### Surface energy and work function for a set of films with (010) faces

In this example we computed the surface energy and work function of 16 films with (010) faces. Every calculation used PBEsol and was run in VASP 6.6.1.

| crystal | crystal structure | film | surface energy (J/m²) | work function (eV) |
|---|---|---|---|---|
| ZrHfSi2(010) | P2_1/c | 13.8 Å | 2.644 | 2.78 |
| HfTi2CN2(010) | Immm | 8.8 Å | 1.553 | 3.03 |
| ScTaPt2(010) | Amm2 | 7.3 Å | 1.948 | 4.06 |
| NbAl(010) | Cmmm | 6.4 Å | 1.956 | 4.16 |
| Al3Cu(010) | C2/m | 6.9 Å | 1.157 | 4.23 |
| MgAgN(010) | Pnma | 7.1 Å | 1.223 | 4.32 |
| PdPtSiGe(010) | Pmc2_1 | 18.3 Å | 1.723 | 4.34 |
| Ti2NbW3C6(010) | C2/m | 9.2 Å | 3.145 | 4.38 |
| TaW3Si8(010) | Cmmm | 7.9 Å | 2.591 | 4.46 |
| AlCu3(010) | P2_1/m | 4.0 Å | 1.755 | 4.51 |
| NiPdSiGe(010) | P2_1/m | 6.9 Å | 1.645 | 4.61 |
| CuAuSb(010) | Pmm2 | 14.7 Å | 0.754 | 4.66 |
| TaW(010) | Cmm2 | 4.6 Å | 3.057 | 4.75 |
| NiCu5(010) | Cmmm | 5.3 Å | 1.783 | 4.75 |
| MoCS(010) | Cmc2_1 | 15.1 Å | 1.079 | 4.87 |
| PtRu5(010) | Pmmn | 19.3 Å | 3.332 | 5.31 |

In this set of crystals, the surface energy told us little about the work function. We saw no clear pattern between them.